In the following table I have gathered the Young's modulus and mean nearest-neighbour distance of 17 crystals of space group I-4m2, which were obtained from PBEsol calculations carried out in VASP. Whether all of these crystals can be made is not something these calculations can show, and some of them are purely hypothetical.

| crystal | Young's modulus (GPa) | mean nearest-neighbour distance (Å) |
|---|---|---|
| Hg5SeS4 | 42 | 2.5634 |
| In2CuAsTe2 | 58 | 2.6001 |
| Ga2AgAsSe2 | 63 | 2.4712 |
| AlIn2Sb2P | 68 | 2.6280 |
| Ga2InSb2P | 71 | 2.5656 |
| AlIn2SbP2 | 74 | 2.5255 |
| Ga3In2SbAs4 | 77 | 2.5418 |
| In3AsP2 | 78 | 2.5662 |
| Ga2CuSbS2 | 79 | 2.3716 |
| Zn2CdO3 | 80 | 2.0149 |
| Al2GaAs3 | 102 | 2.4576 |
| Ga2BSbAs2 | 107 | 2.3471 |
| LaNbSiGeO8 | 144 | 1.7919 |
| Si2Ge | 144 | 2.3820 |
| InB2AsP2 | 178 | 2.1149 |
| InB2P3 | 180 | 2.0876 |
| WMoC | 476 | 2.0701 |

In most cases, the crystals with a higher Young's modulus are the ones whose mean nearest-neighbour distance is smaller, so the two properties tend to change in opposite directions. In3AsP2 does not follow this trend, however: its Young's modulus is higher than that of Ga2AgAsSe2 (78 GPa against 63 GPa), yet its mean nearest-neighbour distance, 2.5662 Å, is larger than the 2.4712 Å of Ga2AgAsSe2. The mean nearest-neighbour distance ranges from 1.7919 Å for LaNbSiGeO8, which has the smallest mean nearest-neighbour distance, up to 2.6280 Å for AlIn2Sb2P, which has the largest mean nearest-neighbour distance.